Using Quantum ESPRESSO, the minimum direct gaps were calculated at the WC level for 10 crystals that contain germanium, and the values are summarised in the following table. Prior to these calculations, all structures were relaxed with PBE. The column for mean atomic mass requires no calculation, since it is fixed by the formula of each crystal.

| crystal | structure | minimum direct gap (eV) | mean atomic mass (u) |
|---|---|---|---|
| Cs2GePbI6 | P4/mmm | 0.8 | 131 |
| HfGePb2N4 | Cm | 2.3 | 90 |
| Hf3GeO8 | Cmmm | 2.3 | 61 |
| TiGe | zinc blende | 0.2 | 60 |
| HfTiGe2O6 | Pmm2 | 2.2 | 47 |
| GeSnO4 | Cmmm | 0.5 | 43 |
| ZnGeN2 | Pna2_1 | 1.6 | 42 |
| Ge3N4 | Fd-3m | 1.8 | 39 |
| Si4GeSnN8 | R3m | 2.1 | 30 |
| Ti3GeO8 | Cmmm | 1.4 | 29 |

The minimum direct gap gives no useful indication of the mean atomic mass for the crystals listed here.

Calculations of this kind do not show whether all of these crystals can be made, and some of them exist only on paper.